Films that contain ruthenium: density of states near the Fermi level and work function

Listed below are the density of states near the Fermi level and work function of 14 films that contain ruthenium, as calculated with PBE in VASP. All structures were first relaxed with PBEsol, and these relaxed structures were used here.

| crystal | crystal structure | film | DOS within 0.2 eV of the Fermi level (states/eV per atom) | work function (eV) |
|---|---|---|---|---|
| Co3Ru3Si3Ge2Pb(100) | – | 14 Å, Pb at the surface | 0.57 | 3.815 |
| Al2RuN3(010) | Pmmn | 6.2 Å | 0.57 | 3.910 |
| TiRu2WGe2(001) | – | 12 Å, W at the surface | 0.81 | 4.143 |
| BaRu2P2(101) | I4/mmm | 11.4 Å | 0.54 | 4.221 |
| Al2Ru(10-10) | CdI2 type | 19.8 Å | 0.60 | 4.263 |
| Al4CuRu(11-20) | R-3m | 8.2 Å | 0.47 | 4.407 |
| NiRuGe2(001) | P2_1 | 14.2 Å | 0.53 | 4.454 |
| NiRuGe4(11-20) | R-3m | 4.1 Å | 0.46 | 4.457 |
| CrRu2Si(110) | Heusler | 8.3 Å | 0.89 | 4.655 |
| Ti2IrRuSi4(100) | – | 8 Å, Ru at the surface | 0.59 | 4.678 |
| Rh5Ru(100) | C2/m | 22.7 Å | 1.18 | 4.946 |
| Ni3Ru(100) | Pmmn | 8.2 Å | 1.73 | 5.115 |
| IrRu(110) | P4/mmm | 3.8 Å | 1.77 | 5.277 |
| RuOsB4(110) | Pmm2 | 12.2 Å | 0.30 | 5.377 |

At the top end of the density of states near the Fermi level range stands IrRu(110) with 1.77 states/eV per atom. The bottom end is RuOsB4(110) with 0.30 states/eV per atom. Knowing the work function of a crystal here says little about its density of states near the Fermi level.